Calculations with SevenNet-l3i5 in SevenNet 0.13.0 give the elastic constant C44, minimum optical phonon frequency and elastic constant C12 of the 12 crystals that contain oxygen collected in the table.

| crystal | C44 (GPa) | min. optical phonon at Γ (cm⁻¹) | C12 (GPa) |
|---|---|---|---|
| Ba2ScBiO6 (P4/mmm) | 63.8 | 71.67 | 56.2 |
| Na2MnZnO4 (P-6m2) | 33.0 | -64.64 | 64.2 |
| Ti2SnPb3O9 (P4mm) | 4.3 | 15.85 | 85.4 |
| In2TeO2 (I4/mmm) | 7.4 | -58.69 | 92.3 |
| Ba2HfTiO6 (Fm-3m) | 97.3 | 114.33 | 98.1 |
| BaCeO2F2 (R3m) | 42.5 | 58.44 | 99.9 |
| BeCu3O4 (P3m1) | 12.8 | 29.07 | 113.0 |
| Ba2HfReO6 (P4/mmm) | 64.7 | 84.02 | 118.4 |
| MgHf2ZnO6 (R3) | 35.2 | 90.95 | 134.7 |
| LaFeSO2 (P4/mmm) | 21.5 | -177.98 | 153.5 |
| HfTiO2 (P-6) | 120.9 | 91.91 | 160.0 |
| MgAl4CuO8 (F-43m) | 101.0 | 146.78 | 167.4 |

The minimum optical phonon frequency ranges from -177.98 cm⁻¹ for LaFeSO2 to 146.78 cm⁻¹ for MgAl4CuO8. As a rule, though not always, the crystals whose elastic constant C44 is higher are also those whose minimum optical phonon frequency is higher. Compare LaFeSO2 with Ti2SnPb3O9. The elastic constant C44 of LaFeSO2 is 21.5 GPa, that of Ti2SnPb3O9 4.3 GPa, and yet the minimum optical phonon frequency of LaFeSO2 (-177.98 cm⁻¹) is lower than that of Ti2SnPb3O9 (15.85 cm⁻¹).

Where the table gives a negative phonon frequency, the frequency is in fact imaginary. This means the structure cannot be stable as it stands. These calculations cannot tell us whether every crystal listed can be made in practice, and several exist only on paper.